Below are change in volume per atom and substitution energy of 9 titanium-doped crystals that contain tantalum, calculated with PET-OMat-S using UPET.

| crystal | crystal structure | defect | change in volume (%) | substitution energy (eV) |
|---|---|---|---|---|
| LiTaO3 | R3c | Ti-doped, cell of 40 atoms | -0.050 | 1.6 |
| Ta | bcc | Ti-doped, cell of 32 atoms | -0.191 | 0.2 |
| TaNbAl6 | P4/mmm | Ti-doped, cell of 32 atoms | -0.165 | 0.1 |
| TaWMo | I4mm | Ti-doped, cell of 27 atoms | -0.443 | 0.0 |
| TaNi3 | Pmmn | Ti-doped, cell of 32 atoms | -0.517 | -0.3 |
| TaAl3 | I4/mmm | Ti-doped, cell of 36 atoms | -0.124 | -0.3 |
| TaPd3 | I4/mmm | Ti-doped, cell of 36 atoms | -0.241 | -0.7 |
| TaCd3 | P4/mmm | Ti-doped, +0.5% biaxial strain in the (001) plane, cell of 32 atoms | 0.160 | -1.2 |
| Hf2Ta3NbN6 | P-6m2 | Ti-doped, cell of 48 atoms | -0.429 | -1.2 |

No clear trend links change in volume per atom to substitution energy in this set.

Each defect is neutral, and atoms added or removed are exchanged with the pure elements.